The table below lists the Debye temperature, density and Young's modulus of 8 crystals that contain antimony, as they were calculated with PET-OMat-S in UPET.

| crystal | structure | elastic Debye temperature (K) | density (g/cm³) | Young's modulus (GPa) |
|---|---|---|---|---|
| Fe4SbAs3S4 | P1 | 527.99 | 6.4 | 247 |
| Fe2SbAsS2 | P2_1 | 502.41 | 6.6 | 237 |
| GaBSbP | I2_12_12_1 | 398.45 | 5.0 | 131 |
| CdFeCoSb2P6O24 | R3 | 479.88 | 3.8 | 110 |
| Ga2InSbP2 | I-4m2 | 297.74 | 4.7 | 84 |
| GaIn2SbAs2 | Cm | 233.87 | 5.3 | 65 |
| Ga3In3Sb5As | Cm | 214.25 | 5.3 | 57 |
| Ce2GaSb4As | Cmmm | 176.55 | 7.6 | 49 |

The Debye temperature and the Young's modulus went largely together: a higher Debye temperature usually came with a higher Young's modulus. This did not hold for CdFeCoSb2P6O24 and GaBSbP. The Debye temperature of CdFeCoSb2P6O24 was higher (479.88 K against 398.45 K), while its Young's modulus was lower (110 GPa against 131 GPa). The highest Young's modulus in the table was that of Fe4SbAs3S4, 247 GPa, and the lowest was that of Ce2GaSb4As, 49 GPa.